### Computed electron affinity, ionisation energy and band gap for a set of films with (11-20) faces

Listed below are 14 films with (11-20) faces, each with its electron affinity, ionisation energy and band gap as calculated with HSE06 in VASP. Prior to the calculations, PBE was used to relax the crystal structures.

| crystal | crystal structure | film | electron affinity (eV) | ionisation energy (eV) | band gap (eV) |
|---|---|---|---|---|---|
| Cd2TeSe(11-20) | P3m1 | 9.1 Å | 3.9 | 6.12 | 2.2 |
| AlAs(11-20) | wurtzite | 10.1 Å | 3.7 | 5.91 | 2.2 |
| B2PN(11-20) | R3m | 5.8 Å | 3.8 | 5.86 | 2.1 |
| CdHgTeSe(11-20) | R3m | 9.1 Å | 4.2 | 5.80 | 1.6 |
| BeTe(11-20) | wurtzite | 16.0 Å | 2.8 | 5.72 | 2.9 |
| HgCdTe2(11-20) | R3m | 4.7 Å | 3.5 | 5.70 | 2.2 |
| GaInAsP(11-20) | R3m | 6.2 Å | 4.4 | 5.49 | 1.0 |
| Ge(11-20) | P6_3/mmc | 6.1 Å, H-capped | 2.8 | 5.40 | 2.6 |
| InBPN(11-20) | R3m | 5.1 Å | 4.7 | 5.38 | 0.6 |
| GaIn2Sb2As(11-20) | P3m1 | 4.5 Å | 3.6 | 5.33 | 1.8 |
| InSb(11-20) | wurtzite | 7.0 Å | 4.0 | 5.28 | 1.3 |
| Si3Sn(11-20) | R3m | 8.1 Å, H-capped | 3.3 | 5.07 | 1.8 |
| Ca2TeSe(11-20) | R-3m | 6.5 Å | 2.7 | 4.49 | 1.8 |
| TiSiC2(11-20) | P3m1 | 4.8 Å | 3.9 | 4.44 | 0.5 |

In general, a larger electron affinity goes with a smaller band gap, though not in every case. One exception is Cd2TeSe(11-20): its electron affinity is larger than that of Si3Sn(11-20) (3.9 eV against 3.3 eV), yet its band gap, 2.2 eV, is larger than that of Si3Sn(11-20), 1.8 eV. The 4 crystals that contain indium have a mean band gap of 1.2 eV, the others one of 2.0 eV.